Here are density and volume per atom for 10 crystals of space group Imm2. The calculations used PBEsol and were carried out in VASP 6.6.1. The column of mean atomic mass comes from the chemical formula alone.

```json
[
  {"crystal": "AlB2N3", "density (g/cm³)": 3.5, "mean atomic mass (u)": 15, "volume per atom (Å³)": 7.2},
  {"crystal": "BaCaTi2O6", "density (g/cm³)": 5.0, "mean atomic mass (u)": 37, "volume per atom (Å³)": 12.2},
  {"crystal": "Y2Sc2Ga2InN7", "density (g/cm³)": 6.2, "mean atomic mass (u)": 44, "volume per atom (Å³)": 11.9},
  {"crystal": "ZrTiMoN3", "density (g/cm³)": 7.4, "mean atomic mass (u)": 46, "volume per atom (Å³)": 10.3},
  {"crystal": "ZrHfNbN3", "density (g/cm³)": 10.0, "mean atomic mass (u)": 67, "volume per atom (Å³)": 11.2},
  {"crystal": "In4AgAu3O8", "density (g/cm³)": 9.1, "mean atomic mass (u)": 80, "volume per atom (Å³)": 14.7},
  {"crystal": "Ta5CrC3N3", "density (g/cm³)": 12.7, "mean atomic mass (u)": 86, "volume per atom (Å³)": 11.3},
  {"crystal": "Al2Ga3Sb5", "density (g/cm³)": 5.0, "mean atomic mass (u)": 87, "volume per atom (Å³)": 28.9},
  {"crystal": "GaIn4SbAs4", "density (g/cm³)": 5.6, "mean atomic mass (u)": 95, "volume per atom (Å³)": 28.3},
  {"crystal": "Mn2PbTe2Se", "density (g/cm³)": 5.5, "mean atomic mass (u)": 109, "volume per atom (Å³)": 32.5}
]
```

The mean atomic masses and the densities in this table are not clearly related. The density ranges from 3.5 g/cm³ for AlB2N3 to 12.7 g/cm³ for Ta5CrC3N3. Ta5CrC3N3 and Al2Ga3Sb5 have nearly the same mean atomic mass, 86 u and 87 u. Their densities differ clearly, at 12.7 g/cm³ and 5.0 g/cm³.